For 6 films that contain aluminium, the band gap and ionisation energy were calculated with PBE+D3(BJ), using SIESTA. The results are given in the table below. All calculations used structures that had been relaxed beforehand with LDA.

```
crystal	crystal structure	film	band gap (eV)	ionisation energy (eV)
Al3In2As3P2(11-20)	R3m	8.1 Å	1.21	5.2
AlGaO3(11-20)	R3c	4.9 Å	2.17	6.7
AlAs(10-10)	wurtzite	13.8 Å	1.53	5.2
AlB3As2P2(11-20)	R3m	3.4 Å	1.46	5.4
AlP(10-10)	wurtzite	13.3 Å	1.73	5.5
Al3GaSbAs3(010)	Cm	8.1 Å	0.96	5.0
```

The ionisation energy and the band gap mostly move in the same direction. A crystal with a higher ionisation energy usually also has a larger band gap. Compare AlB3As2P2(11-20) and AlAs(10-10): the ionisation energy is higher for AlB3As2P2(11-20) (5.4 eV as opposed to 5.2 eV), yet the band gap of AlB3As2P2(11-20) is smaller, at 1.46 eV against 1.53 eV.